Calculated minimum direct gap, ionisation energy and electron affinity for films that contain phosphorus

For 16 films that contain phosphorus, the minimum direct gap, ionisation energy and electron affinity given here were computed at the r2SCAN level using GPAW. All calculations start from structures relaxed with PBE.

| crystal | crystal structure | film | minimum direct gap (eV) | ionisation energy (eV) | electron affinity (eV) |
|---|---|---|---|---|---|
| B5P3N2(010) | Imm2 | 14.8 Å | 1.052 | 5.38 | 5.19 |
| BeGeAsP(11-20) | R3m | 9.5 Å | 0.236 | 5.23 | 5.01 |
| In4SbAsP2(010) | Cm | 10.9 Å | 1.011 | 5.13 | 4.12 |
| InP(110) | zinc blende | 12.6 Å | 1.332 | 5.43 | 4.10 |
| GaAlP2(010) | Pmc2_1 | 13.4 Å | 1.973 | 5.76 | 4.06 |
| AlGa2As2P(11-20) | P3m1 | 8.0 Å | 1.808 | 5.51 | 4.03 |
| AlInAsP(11-20) | R3m | 12.4 Å | 1.562 | 5.36 | 4.00 |
| GaInAsP(11-20) | R3m | 8.3 Å | 1.552 | 5.39 | 3.84 |
| GaP(10-10) | wurtzite | 6.7 Å | 1.961 | 5.60 | 3.77 |
| AlP(11-20) | wurtzite | 15.5 Å | 2.237 | 5.97 | 3.74 |
| Al2GaAsP2(11-20) | P3m1 | 3.9 Å | 2.498 | 6.02 | 3.65 |
| In2SbP(110) | – | 8 Å, Sb at the surface | 0.930 | 4.50 | 3.64 |
| GaIn2As2P(11-20) | P3m1 | 4.2 Å | 2.103 | 5.52 | 3.55 |
| Li2Zn2AsP(11-20) | R3m | 6.2 Å | 1.447 | 4.40 | 3.38 |
| Li4CdP2(11-20) | R-3m | 8.7 Å | 1.258 | 4.39 | 3.13 |
| Li2ZnCdP2(11-20) | R3m | 8.4 Å | 1.449 | 4.39 | 2.94 |

In general, the ionisation energy rises with the minimum direct gap, though not in every case. One departure concerns Li2ZnCdP2(11-20) and BeGeAsP(11-20). The minimum direct gap is 1.449 eV for Li2ZnCdP2(11-20) and 0.236 eV for BeGeAsP(11-20), while the ionisation energy is 4.39 eV and 5.23 eV respectively, so the ionisation energy of Li2ZnCdP2(11-20) is lower despite the larger minimum direct gap.

Another exception concerns AlInAsP(11-20) and InP(110). Although the minimum direct gap of AlInAsP(11-20) (1.562 eV) is larger than that of InP(110) (1.332 eV), the ionisation energy of AlInAsP(11-20) (5.36 eV) is lower than that of InP(110) (5.43 eV). The 3 crystals that contain lithium have a mean ionisation energy of 4.39 eV, compared with 5.45 eV for the others.